We now look at 14 crystals of space group P4mm. Their Poisson's ratio, density, transverse speed of sound and longitudinal speed of sound, as given below, come from PBEsol calculations carried out in the unnamed plane-wave code.

```
crystal      Poisson's ratio  density (g/cm³)  transverse speed of sound (km/s)  longitudinal speed of sound (km/s)
TiMoCN                 0.278            7.204                               4.8                                8.65
Mo2Si3Ge               0.169            7.071                               5.0                                7.93
ZrHfTi2N4              0.240            8.263                               4.5                                7.78
Nb2W2CN                0.265           12.810                               3.7                                6.55
Al3NiCuRu              0.284            6.657                               3.6                                6.49
Ti2AlCu                0.289            5.206                               3.5                                6.38
TiMoGe2                0.268            7.895                               3.4                                6.04
AlRhRuW                0.283           12.454                               3.3                                5.95
TaAlCoNi               0.300           10.731                               3.0                                5.61
HfTaNbRu3              0.350           13.204                               2.5                                5.13
Zr2Ti2CuAg             0.337            7.047                               2.5                                5.03
ZrTiPb2O6              0.324            8.034                               2.4                                4.67
BaSrCu2S2F2            0.293            5.471                               2.5                                4.66
ZnPdRuPb               0.371           12.422                               1.9                                4.09
```

For this set of crystals, the transverse speed of sound and the density vary without any clear link between them.